### Calculated volume per atom and density of crystals of space group P6_3/mmc

We calculated the volume per atom and density of 12 crystals of space group P6_3/mmc with PET-OMat-S in UPET, and the table summarizes the results.

```
crystal  volume per atom (Å³)  density (g/cm³)
NaAuTe                   27.9            6.895
CdAg2                    20.2            9.006
Li3Sb                    19.8            2.987
ScRu2                    16.4            8.338
Cu3Pt2                   16.1           11.958
NiS                      15.4            4.894
LiZn3                    14.4            5.866
Hf2SN2                   14.3            9.714
TiCo2                    12.2            7.505
Mn3Pt                    12.1           12.314
Mg3ReH7                   9.8            4.101
C                         5.7            3.477
```

Knowing the density of a crystal in this table tells you little about its volume per atom. The density follows directly from two quantities, the mean atomic mass and the volume per atom. Dividing the first by the second, with u and Å³ as units, and multiplying by 1.6605 gives g/cm³.